Below are the longitudinal speed of sound and refractive index of 11 crystals that contain sulfur. They come from r2SCAN calculations in the unnamed plane-wave code.

```
crystal	longitudinal speed of sound (km/s)	long-wavelength refractive index
Ca2Mg4TeS5 (C2/m)	6.3	2.29
ZnS (P6_3mc)	5.5	2.33
ZnS (R3m)	5.5	2.33
ZnS (wurtzite)	5.5	2.32
HfSO (P2_13)	5.4	2.56
Ca2Mg4Te3S3 (C2/m)	4.8	2.40
SnS2 (Fd-3m)	4.5	2.53
InAgS2 (R-3m)	4.2	2.50
Sr4Te3S (Pm-3m)	4.0	2.25
Y2Au2SO3 (Pm)	3.6	2.33
K2NaSbS4 (I-42m)	3.3	1.97
```

For refractive index, HfSO stands at the top with 2.56. K2NaSbS4 stands at the bottom with 1.97. Here, knowing the longitudinal speed of sound says little about the refractive index.

Some of these crystals exist only on paper. The calculations do not show whether all of them can be made.